## Table of mean nearest-neighbour distance, band gap and density of states near the Fermi level: crystals that contain lithium

Below are the mean nearest-neighbour distance, band gap and density of states near the Fermi level for 10 crystals that contain lithium. All values are my own calculations, done with PBE in the unnamed plane-wave code.

```json
[
  {"crystal": "LiAgB2C2", "structure": "P-3m1", "mean nearest-neighbour distance (Å)": 1.918, "band gap (eV)": 0.00, "DOS within 0.2 eV of the Fermi level (states/eV per atom)": 0.089},
  {"crystal": "LiHgB2C2", "structure": "P-3m1", "mean nearest-neighbour distance (Å)": 1.917, "band gap (eV)": 0.00, "DOS within 0.2 eV of the Fermi level (states/eV per atom)": 0.234},
  {"crystal": "LiHg2Si2", "structure": "P4/mbm", "mean nearest-neighbour distance (Å)": 2.598, "band gap (eV)": 0.00, "DOS within 0.2 eV of the Fermi level (states/eV per atom)": 0.400},
  {"crystal": "LiNb2BiO6", "structure": "P4/mmm", "mean nearest-neighbour distance (Å)": 2.166, "band gap (eV)": 0.00, "DOS within 0.2 eV of the Fermi level (states/eV per atom)": 0.411},
  {"crystal": "Li3TlTe3", "structure": "Pm-3m", "mean nearest-neighbour distance (Å)": 3.013, "band gap (eV)": 0.00, "DOS within 0.2 eV of the Fermi level (states/eV per atom)": 0.434},
  {"crystal": "BaLiTiH6", "structure": "F-43m", "mean nearest-neighbour distance (Å)": 2.006, "band gap (eV)": 0.00, "DOS within 0.2 eV of the Fermi level (states/eV per atom)": 0.704},
  {"crystal": "LiZrNbCu", "structure": "Pmm2", "mean nearest-neighbour distance (Å)": 2.639, "band gap (eV)": 0.00, "DOS within 0.2 eV of the Fermi level (states/eV per atom)": 0.821},
  {"crystal": "LiScTa", "structure": "P6_3/mmc", "mean nearest-neighbour distance (Å)": 2.672, "band gap (eV)": 0.00, "DOS within 0.2 eV of the Fermi level (states/eV per atom)": 1.356},
  {"crystal": "LiY6Ag", "structure": "P-6m2", "mean nearest-neighbour distance (Å)": 3.362, "band gap (eV)": 0.00, "DOS within 0.2 eV of the Fermi level (states/eV per atom)": 1.585},
  {"crystal": "LiErTa", "structure": "P6_3/mmc", "mean nearest-neighbour distance (Å)": 2.729, "band gap (eV)": 0.00, "DOS within 0.2 eV of the Fermi level (states/eV per atom)": 2.406}
]
```

LiY6Ag has the largest mean nearest-neighbour distance in the table, 3.362 Å, and LiHgB2C2 has the smallest mean nearest-neighbour distance, 1.917 Å. On the whole, the density of states near the Fermi level is higher where the mean nearest-neighbour distance is larger. An exception is LiHg2Si2: its mean nearest-neighbour distance is larger than that of BaLiTiH6 (2.598 Å against 2.006 Å), yet its density of states near the Fermi level is lower (0.400 states/eV per atom against 0.704 states/eV per atom).